Volume per atom, density and formation energy of crystals of three elements

The volume per atom, density and formation energy reported here for 11 crystals of three elements are calculated values. I obtained them with SevenNet-0, as implemented in SevenNet 0.13.0, and list them in the table.

| crystal | structure | volume per atom (Å³) | density (g/cm³) | formation energy (eV/atom) |
|---|---|---|---|---|
| Li3CuO3 | P4_2/mnm | 9.991 | 3.143 | −1.4768 |
| Ni3PtSi4 | R3 | 12.279 | 8.173 | −0.4313 |
| Co3Ni3Pt2 | Pm | 12.373 | 12.465 | 0.0460 |
| Fe4BiP | P4mm | 13.864 | 9.249 | 0.0154 |
| MgCu4Sn | F-43m | 14.720 | 7.468 | −0.1054 |
| YAlN2 | R3m | 14.777 | 4.043 | −1.2066 |
| ZrTiSi4 | C2/m | 15.595 | 4.462 | −0.6080 |
| Nb6GaPb | Pm-3 | 18.458 | 9.383 | −0.0448 |
| GaIn3P4 | P-43m | 24.956 | 4.475 | −0.2546 |
| CaNb2Se6 | P4_2/mnm | 27.211 | 4.745 | −0.8272 |
| CaIF | P6_3/mmc | 38.008 | 2.708 | −2.6771 |

Crystals with a higher formation energy tend to have a higher density as well, although the trend is not strict. I find a departure from this tendency in Fe4BiP and Nb6GaPb. The formation energy is 0.0154 eV/atom for Fe4BiP and −0.0448 eV/atom for Nb6GaPb, so it is higher for Fe4BiP, yet the density of Fe4BiP, 9.249 g/cm³, is lower than the 9.383 g/cm³ of Nb6GaPb. In this set, the formation energy is highest for Co3Ni3Pt2 and lowest for CaIF, at 0.0460 eV/atom and −2.6771 eV/atom respectively.